Calculations with HSE06, run in VASP 6.6.1, supplied the maximum atomic spin moment and gap between filled and empty levels of the 11 point defects in crystals that contain bromine collected in the table below. These calculations started from structures already relaxed with PBEsol.

```
crystal     crystal structure                                                                    defect  max. spin moment of an atom (μB)  gap between filled and empty levels (eV)
RbBr                rock salt                                         Rb interstitial, cell of 33 atoms                             0.006                                     0.000
K2BrCl                 P4/mmm                                              Cl vacancy, cell of 31 atoms                             0.008                                     0.536
RbKIBr                 P4/mmm                                               I vacancy, cell of 31 atoms                             0.009                                     0.504
LiBrO4                      –                                          S-doped, sheet, cell of 24 atoms                             0.229                                     1.426
Na5BrCl4                 R-3m                                          H interstitial, cell of 31 atoms                             0.333                                     3.118
Li4BrCl3                 C2/m  Br interstitial, +3% biaxial strain in the (001) plane, cell of 33 atoms                             0.402                                     1.863
Cs2InAgBr6              Fm-3m                                                                  8.33% Se                             0.443                                     0.988
CsBr                CsCl type                                                Te-doped, cell of 32 atoms                             0.462                                     1.230
La2Br3Cl3                  Pm                                                                  16.7% Se                             0.509                                     1.545
Cs6BrCl5                 Cmmm                                                                    10% Se                             0.515                                     1.525
LiCrPBr                  P3m1                                                Te-doped, cell of 36 atoms                             3.270                                     0.000
```

The maximum atomic spin moment and the gap between filled and empty levels show no clear connection in this table. The 3 crystals in the table that contain lithium have a mean maximum atomic spin moment of 1.300 μB, compared with 0.286 μB for the rest.